Each row gives the calculated minimum direct gap, surface energy, ionisation energy and electron affinity of one of 14 films that contain selenium (r2SCAN+rVV10, the unnamed code).

```
crystal            crystal structure    film  minimum direct gap (eV)  surface energy (J/m²)  ionisation energy (eV)  electron affinity (eV)
SnPb2Se3(11-20)                P-3m1   4.3 Å                    1.660                   0.31                   4.773                    3.25
Pb3SeS2(010)                    Immm  12.0 Å                    1.523                   0.32                   4.624                    3.10
Cu2GeSe2S(100)                Cmc2_1   5.8 Å                    1.216                   0.38                   5.252                    4.33
Zn4TeSe2S(11-20)                P3m1  10.0 Å                    2.154                   0.41                   5.617                    3.46
CdPbSeS(11-20)                   R3m  10.4 Å                    2.108                   0.41                   5.383                    3.51
SnPb2Te2Se(10-10)              P-3m1   7.8 Å                    0.910                   0.45                   4.955                    4.14
LiInSe2(010)                  Pna2_1   8.6 Å                    2.342                   0.52                   6.296                    3.95
PbSe2(100)                    I4/mcm  12.8 Å                    0.683                   0.53                   4.911                    4.68
SnPbSeS(11-20)                   R3m   6.4 Å                    0.811                   0.54                   4.347                    3.93
Pb5Te3Se2(11-20)                R-3m   6.7 Å                    0.537                   0.61                   4.547                    4.33
PbSe(110)                  rock salt  11.0 Å                    0.296                   0.63                   4.551                    4.32
SrAlGaSe4(101)                P4/nbm  12.0 Å                    2.321                   0.73                   6.003                    3.70
RuTeSe(010)                   Pmn2_1  18.5 Å                    0.457                   1.34                   4.757                    4.60
FeAsSe(010)                   P2_1/c   5.8 Å                    0.451                   1.37                   4.981                    4.69
```

The electron affinity mostly falls as the minimum direct gap rises: a larger minimum direct gap tends to come with a smaller electron affinity. LiInSe2(010) goes against this: its minimum direct gap is larger than that of Pb3SeS2(010) (2.342 eV against 1.523 eV), yet its electron affinity is larger (3.95 eV against 3.10 eV).

A further exception concerns PbSe2(100) and PbSe(110). Although the minimum direct gap of PbSe2(100) is larger (0.683 eV against 0.296 eV), its electron affinity is larger (4.68 eV against 4.32 eV). Averaged over the 5 crystals that contain sulfur, the electron affinity is 3.67 eV, against 4.18 eV for the remainder. The electron affinity ranges from 3.10 eV for Pb3SeS2(010) to 4.69 eV for FeAsSe(010).